For 13 crystals of space group P4/nmm I calculated the lattice parameter a and density with PBEsol, using the unnamed code, and collected the results in the table below. Unlike the other columns, the mean atomic mass is simply worked out from the formula.

```
crystal   a (Å)  mean atomic mass (u)  density (g/cm³)
TiVAs    3.4146                    58             6.26
AlAu     3.5430                   112            11.26
WMo      3.1412                   140            14.99
SrCaF4   3.9462                    34             3.87
TaNi     3.1288                   120            14.14
CdHgO2   3.3416                    86            10.58
ZnAu     3.3902                   131            13.84
InMo     3.2394                   105             9.42
HfInN2   3.1974                    80            11.05
TiVN     3.0126                    38             5.80
TiMo     3.1179                    72             7.62
TiVC     3.0488                    37             5.40
MgCdO2   3.1869                    42             6.15
```

Sorting by mean atomic mass doesn't put the lattice parameter a values in any recognisable order for this table. In this set, SrCaF4 has the largest lattice parameter a, 3.9462 Å, and TiVN the smallest, 3.0126 Å.